# Band gap and mean nearest-neighbour distance of crystals that contain titanium

The table lists the band gap and mean nearest-neighbour distance of 13 crystals that contain titanium, calculated with r2SCAN+rVV10 in the unnamed plane-wave code. Unlike the other columns, the mean atomic mass follows directly from the formula.

```
crystal	band gap (eV)	mean nearest-neighbour distance (Å)	mean atomic mass (u)
HfTi2GeO8 (Pm)	3.630	1.84	40
TiZnO3 (R-3)	3.474	1.90	32
TiO2 (P2_1/c)	2.653	1.91	27
CaTi2PbSO5 (Amm2)	1.996	2.01	46
TiTaMo2O8 (Pmm2)	0.000	2.02	46
CaTiO3 (cubic perovskite)	2.333	2.08	27
TiCo2Mo2Si3 (Cmcm)	0.000	2.32	55
TiCoCl6 (R3)	1.195	2.36	40
Ti2Co2SbAs (P-4m2)	1.282	2.46	68
Zr3TiNi4Ge4 (P-43m)	0.782	2.48	71
TiWSe4 (P-6m2)	0.000	2.54	91
HfTiSi2Ge2 (F222)	0.000	2.62	71
ZrTi5 (P-62m)	0.000	2.90	55
```

The mean nearest-neighbour distance ranges from 1.84 Å for HfTi2GeO8 to 2.90 Å for ZrTi5. In most pairs of crystals, the one with the larger mean nearest-neighbour distance has the smaller band gap. Ti2Co2SbAs and TiTaMo2O8 go against this tendency: Ti2Co2SbAs has the larger mean nearest-neighbour distance (2.46 Å against 2.02 Å), yet its band gap is larger (1.282 eV against 0.000 eV). Nearly equal mean nearest-neighbour distances, 2.01 Å for CaTi2PbSO5 and 2.02 Å for TiTaMo2O8, come with band gaps that differ clearly, 1.996 eV and 0.000 eV.